The table lists density of states near the Fermi level, formation energy and mean nearest-neighbour distance for 16 crystals of space group Pmmm that contain platinum. We compute all values with PBEsol in VASP.

<table>
<tr><th>crystal</th><th>DOS within 0.2 eV of the Fermi level (states/eV per atom)</th><th>formation energy (eV/atom)</th><th>mean nearest-neighbour distance (Å)</th></tr>
<tr><td>Mn4Fe3Pt</td><td>1.4</td><td>-0.0060</td><td>2.370</td></tr>
<tr><td>MnCo2Pt</td><td>1.6</td><td>0.0213</td><td>2.443</td></tr>
<tr><td>Al3CuPtRh</td><td>0.4</td><td>-0.4361</td><td>2.463</td></tr>
<tr><td>Fe2CoNi4Pt</td><td>0.6</td><td>-0.1077</td><td>2.465</td></tr>
<tr><td>NiPd2Pt2Ge</td><td>0.9</td><td>-0.1026</td><td>2.475</td></tr>
<tr><td>Fe2Ni5Pt</td><td>0.8</td><td>-0.1091</td><td>2.477</td></tr>
<tr><td>NiPtRu2</td><td>1.4</td><td>0.1125</td><td>2.525</td></tr>
<tr><td>Co2Ni3Pt3</td><td>1.4</td><td>-0.0573</td><td>2.542</td></tr>
<tr><td>MnCoNiPt</td><td>1.1</td><td>-0.1316</td><td>2.543</td></tr>
<tr><td>Fe3Co3Pt2</td><td>1.1</td><td>-0.0803</td><td>2.549</td></tr>
<tr><td>Fe2CoNi3Pt2</td><td>0.7</td><td>-0.1468</td><td>2.549</td></tr>
<tr><td>CoNiPtRu</td><td>1.6</td><td>0.0967</td><td>2.559</td></tr>
<tr><td>AlCoNiPt</td><td>1.0</td><td>-0.4739</td><td>2.572</td></tr>
<tr><td>FeCoPdPt</td><td>0.8</td><td>-0.0894</td><td>2.634</td></tr>
<tr><td>GaCuAgPt</td><td>0.4</td><td>-0.2320</td><td>2.647</td></tr>
<tr><td>NbPtSi2</td><td>0.6</td><td>-0.5613</td><td>2.651</td></tr>
</table>

We see a general tendency for a higher formation energy to go with a higher density of states near the Fermi level. Fe2CoNi4Pt and AlCoNiPt do not fit the tendency. With the higher formation energy (-0.1077 eV/atom against -0.4739 eV/atom), Fe2CoNi4Pt still has the lower density of states near the Fermi level (0.6 states/eV per atom against 1.0 states/eV per atom). The comparison of FeCoPdPt with MnCoNiPt yields a further exception. Here FeCoPdPt shows the higher formation energy, -0.0894 eV/atom against -0.1316 eV/atom for MnCoNiPt, and still its density of states near the Fermi level is lower, namely 0.8 states/eV per atom rather than 1.1 states/eV per atom. For the formation energy, NiPtRu2 leads the table with 0.1125 eV/atom, and NbPtSi2 comes last with -0.5613 eV/atom.